Calculations with PBE0@PBE in GPAW gave the minimum direct gaps of the 12 crystals of three elements listed here. All structures used here had been relaxed beforehand with PBEsol. The column for mean atomic mass was derived from the chemical formula, not calculated.

| crystal | structure | mean atomic mass (u) | minimum direct gap (eV) |
|---|---|---|---|
| In2AsP | R3m | 83.9 | 1.34 |
| HfGeO4 | Pc | 52.5 | 6.29 |
| KTlBr2 | P-3m1 | 100.8 | 4.74 |
| MgBeSe2 | P3m1 | 47.8 | 4.32 |
| YHSe | P-6m2 | 56.3 | 3.46 |
| AlGa2N3 | Imm2 | 34.7 | 4.42 |
| TaBiO4 | Pmn2_1 | 75.7 | 4.80 |
| RbTlO2 | R-3m | 80.5 | 2.88 |
| SnSiO4 | I4_1md | 35.1 | 5.02 |
| Zn4TeS3 | P3m1 | 60.7 | 1.87 |
| Li4HN | I4_1/a | 7.1 | 4.14 |
| K4ZnP2 | R-3m | 40.5 | 2.43 |

Comparing mean atomic mass with minimum direct gap for these crystals gave no clear tendency in either direction. HfGeO4 had the largest minimum direct gap in the table (6.29 eV), and In2AsP had the smallest minimum direct gap (1.34 eV).